This table covers change in volume per atom and maximum gap near the Fermi level for 16 point defects in crystals that contain gallium. The numbers come from calculations. They were run in the unnamed code with r2SCAN.

```
crystal     crystal structure                      defect  change in volume (%)  max. gap near the Fermi level (eV)
AlGaO3                    R32  Ge-doped, cell of 40 atoms                 2.063                                 3.9
AlGa3O6                    R3  Ge-doped, cell of 40 atoms                 1.231                                 3.5
LuYGa2O6                 Imm2                    8.33% Cl                11.442                                 3.3
Ga2O3                    C2/m  Be-doped, cell of 40 atoms                -1.666                                 2.5
GaAlN2                    R3m                    8.33% Sn                 1.797                                 2.3
AlGa5N6                    R3                     16.7% O                 3.120                                 1.9
ZnGaNO                 Pca2_1  Ge-doped, cell of 32 atoms                 0.862                                 1.6
GaAlAs2                Pmn2_1  Ge-doped, cell of 32 atoms                 0.256                                 1.5
GaIn2P3                  Imm2  Mg-doped, cell of 30 atoms                -0.463                                 1.4
GaP               zinc blende                    12.5% Na                 1.056                                 1.4
Ga3InP4                  Amm2  Cd-doped, cell of 32 atoms                -0.275                                 1.3
AlGaCu2S4               I-42m                    6.25% Zn                 1.002                                 1.2
GaIn3P4                  Amm2                    12.5% Se                 3.245                                 0.6
GaCdSbSe                  R3m  Te-doped, cell of 52 atoms                 0.713                                 0.5
Ga2Ag2Te3S                 C2  Sb-doped, cell of 32 atoms                -0.117                                 0.5
GaCd2AgTe4              I-42m  Pb-doped, cell of 32 atoms                 2.507                                 0.3
```

In this set, the change in volume per atom does not follow the maximum gap near the Fermi level in any clear way. Among these crystals, LuYGa2O6 with 8.33% Cl has the largest change in volume per atom. Be-doped Ga2O3 has the smallest one.